Calculations with PBE, performed in SIESTA, provide the formation energy and band gap of the 13 crystals of space group R3 gathered in the following table. Unlike the other columns, the mean atomic mass is fixed by the formula and needs no calculation. Calculations with PBE generally underestimate band gaps relative to measurement.

```
crystal	mean atomic mass (u)	formation energy (eV/atom)	band gap (eV)
Pt4SiGe3	128.29	-0.331	0.00
AgAu3Sn4	146.70	-0.046	0.00
Ni4SiGe3	60.09	-0.188	0.00
Co3PtSi3Ge	66.10	-0.369	0.00
Li2HfWO6	47.22	-2.645	2.99
LaSc2AlO6	35.18	-3.308	4.17
PdPt3BiSb7	146.08	-0.337	0.00
KLi2Ta2Nb2AgO12	45.03	-2.454	2.37
NiAuSn2	123.27	-0.082	0.00
ScTiBi2O6	60.68	-2.230	0.00
Li2TaVO6	34.18	-2.563	2.44
Li2NbPO6	23.38	-2.236	3.09
Pd4SiGe3	83.96	-0.337	0.00
```

A higher formation energy generally goes along with a smaller band gap in this set. Not every pair follows this pattern. Although Li2NbPO6 has a higher formation energy than Li2TaVO6, −2.236 eV/atom versus −2.563 eV/atom, its band gap of 3.09 eV is larger than that of Li2TaVO6, which is 2.44 eV.